Worked example: densities of states near the Fermi level of crystals that contain nickel

For this exercise we take 11 crystals that contain nickel and tabulate their densities of states near the Fermi level, values that were calculated with r2SCAN using the unnamed code. The crystal structures used here had been relaxed beforehand with another method, PBEsol. Unlike the other columns, the mean atomic mass needs no calculation of this kind, since it follows from the formula.

```
crystal     structure  mean atomic mass (u)  DOS within 0.2 eV of the Fermi level (states/eV per atom)
Al6CoNiCu2       P3m1                    41                                                      0.217
ZnAl4Ni          I422                    39                                                      0.329
Ni4SiGe3           Cm                    60                                                      0.339
NiPtSiGe       P2_1/m                    89                                                      0.346
CoNiSi2          P2_1                    43                                                      0.385
CdNi3P          Pm-3m                    64                                                      0.423
Mn2Ni3Pt3        P4mm                   109                                                      0.498
Ni4CuAgSb2         Pm                    81                                                      0.566
NiPd             R-3m                    83                                                      0.580
VNiPt            Pmmm                   102                                                      0.758
ZrHfCo4Ni4       Cmmm                    74                                                      0.952
```

There is a general tendency for the mean atomic mass to be higher in crystals whose density of states near the Fermi level is higher, even if not every pair follows it. ZrHfCo4Ni4 and Mn2Ni3Pt3 go against this tendency. ZrHfCo4Ni4 has the higher density of states near the Fermi level (0.952 states/eV per atom against 0.498 states/eV per atom), yet its mean atomic mass is lower: 74 u against 109 u. The density of states near the Fermi level is highest for ZrHfCo4Ni4, at 0.952 states/eV per atom, and lowest for Al6CoNiCu2, at 0.217 states/eV per atom.